**Transverse speed of sound and entropy at 298 K of crystals that contain osmium**

We calculate the transverse speed of sound and entropy at 298 K of 20 crystals that contain osmium. We use PET-OMAD-S and run the calculations in UPET 0.3.1. The table below shows the results.

| crystal | transverse speed of sound (km/s) | entropy at 298 K (J/(K·mol of atoms)) |
|---|---|---|
| ScOs2 (P6_3/mmc) | 2.1 | 35 |
| ZrOs2 (P6_3/mmc) | 2.2 | 37 |
| LuOs2Si2 (I4/mmm) | 2.3 | 32 |
| ZrOs (CsCl type) | 2.6 | 33 |
| YOs2Si2 (I4/mmm) | 2.7 | 29 |
| ZrTi2Os3 (P-3m1) | 2.8 | 31 |
| AlOs (CsCl type) | 2.9 | 28 |
| OsRe (Pmma) | 2.9 | 34 |
| Ti3RuOs2 (P-3m1) | 3.1 | 28 |
| OsAs2 (Pnnm) | 3.1 | 30 |
| Al2RuOs (P4/mmm) | 3.1 | 26 |
| RuOs3Si4 (Im-3m) | 3.1 | 26 |
| Os7Re (P-6m2) | 3.2 | 32 |
| Al4Ru3Os (Im-3m) | 3.3 | 26 |
| Al2NiOs (P4/mmm) | 3.3 | 25 |
| Al2CoOs (P4/mmm) | 3.4 | 24 |
| Al8RuOs3 (Immm) | 3.6 | 23 |
| OsS2 (Pa-3) | 3.6 | 21 |
| Al4RuOs (Cmmm) | 3.7 | 23 |
| OsP4 (P2_1/c) | 3.8 | 20 |

OsP4 shows the lowest entropy at 298 K, 20 J/(K·mol of atoms). ZrOs2 shows the highest, 37 J/(K·mol of atoms). As a rule, a higher transverse speed of sound comes with a lower entropy at 298 K. The rule is a tendency, not a law. An exception is Os7Re against AlOs: Os7Re has the higher transverse speed of sound of the two (3.2 km/s against 2.9 km/s), yet its entropy at 298 K of 32 J/(K·mol of atoms) is higher than that of AlOs (28 J/(K·mol of atoms)). The 3 crystals that contain zirconium have a mean entropy at 298 K of 34 J/(K·mol of atoms). The others have a mean of 27 J/(K·mol of atoms).